### Table of maximum atomic spin moment and band gap for crystals that contain manganese

The following table holds the maximum atomic spin moment and band gap of 9 crystals that contain manganese. Each value was obtained from an HSE06 calculation in VASP. A separate relaxation with PBEsol supplied the crystal structures.

```
crystal,structure,max. spin moment of an atom (μB),band gap (eV)
Ti3MnS6,R-3,4.016,0.0
MnNiF4,Cmmm,4.619,4.1
MnBiSeS,P3m1,3.952,0.0
Na2MnF6,Fm-3m,2.884,5.4
MnBiO3,R3,4.460,1.3
MnIn2AgSe2S2,Fmm2,4.362,0.0
MnCuO2,P-1,3.748,2.1
LiMnPO4,R-3,4.578,5.1
CaMn2P2,P-3m1,3.086,0.0
```

For the 3 crystals that contain sulfur, the mean band gap is 0.0 eV. It is 3.0 eV for all other crystals. No clear trend links the band gap to the maximum atomic spin moment here.